### Table of lattice parameter a and c-axis Drude plasma energy, crystals of space group P4mm

For 11 crystals of space group P4mm I calculated lattice parameter a and c-axis Drude plasma energy with r2SCAN. The runs were done in the unnamed plane-wave code, and the results are in the table.

| crystal | a (Å) | c-axis Drude plasma energy (eV) |
|---|---|---|
| TiTaNb2 | 3.2851 | 6.1 |
| Pt2SiGe | 3.4947 | 4.7 |
| PtRhMo2 | 2.7269 | 4.3 |
| Ni2Ir2SiGe | 3.5476 | 3.8 |
| TaCuRhRu | 3.1539 | 3.4 |
| Ni2Pd2SiGe | 3.5680 | 3.4 |
| TaV2MoGe2 | 3.5688 | 3.1 |
| Ta2CuRu | 3.2084 | 3.1 |
| Zr2Ti2SiGe | 3.8460 | 3.1 |
| TiCuPtW | 3.2118 | 2.7 |
| TiNbAlW | 3.2758 | 2.3 |

The highest c-axis Drude plasma energy in the table belongs to TiTaNb2 (6.1 eV), the lowest to TiNbAlW (2.3 eV). Sorted by c-axis Drude plasma energy, the lattice parameter a values are scattered without a clear pattern.

Caveat: the calculations say nothing about synthesis. Some of these crystals exist only on paper.